Calculated transverse speed of sound, lattice parameter b and shear modulus for crystals of space group P1 that contain selenium

For 6 crystals of space group P1 that contain selenium, we calculated the transverse speed of sound, lattice parameter b and shear modulus with PET-OMat-S, running UPET. Here is what came out.

| crystal | transverse speed of sound (km/s) | b (Å) | shear modulus (GPa) |
|---|---|---|---|
| Al2Ga2Se3S3 | 2.5 | 6.723 | 21 |
| Hg4TeSeS2 | 1.4 | 8.814 | 14 |
| Al2TeSe2 | 2.1 | 6.995 | 17 |
| Na6B2Se5S | 1.9 | 7.104 | 10 |
| NaAgBi2P4Se12 | 1.2 | 7.676 | 7 |
| Li2AlGaTe2Se2 | 1.9 | 7.181 | 15 |

Hg4TeSeS2 comes out on top for lattice parameter b with 8.814 Å, while Al2Ga2Se3S3 sits at the bottom with 6.723 Å. Where the transverse speed of sound is higher, the lattice parameter b is usually smaller. Compare Hg4TeSeS2 with NaAgBi2P4Se12. The transverse speed of sound is higher for Hg4TeSeS2 (1.4 km/s against 1.2 km/s), but the lattice parameter b of Hg4TeSeS2 is larger (8.814 Å against 7.676 Å).